The volume per atom and elastic constant C12 of crystals of space group P3m1

Here we collect the volume per atom and elastic constant C12 of 15 crystals of space group P3m1. Every value was calculated with PET-MAD-S 1.6, using UPET.

```
crystal      volume per atom (Å³)  C12 (GPa)
Mg3Te2Se                     31.1         28
LiInSe2                      26.3         29
Cd2HgTe2Se                   33.3         32
Ge3Pb                        27.6         34
Si4GePb                      23.7         38
SiGe11                       22.7         41
LuMgCuAs2                    19.8         43
In2AsP                       27.0         46
B3SbAsP                      14.4         64
Nb2Mo2P3C                    14.0        106
MgZrN2                       12.7        111
Sc3Al3Ga2N8                  12.1        112
Sc3Al2InN6                   13.2        115
TaVSi                        15.6        125
B3P2N                         9.8        145
```

Of all the crystals in the table, Cd2HgTe2Se has the largest volume per atom at 33.3 Å³, while B3P2N has the smallest volume per atom at 9.8 Å³. If you sort the crystals by elastic constant C12, the volume per atom generally falls as you go, if not at every single step. Not all crystals follow this pattern. The elastic constant C12 is higher for TaVSi (125 GPa) than for MgZrN2 (111 GPa), whereas the volume per atom of TaVSi (15.6 Å³) is larger than that of MgZrN2 (12.7 Å³). The mean volume per atom is 30.2 Å³ among the 3 crystals that contain selenium, compared with 17.7 Å³ among the rest.

Calculations of this kind do not tell us whether all of these crystals can actually be made. Some of them exist only on paper.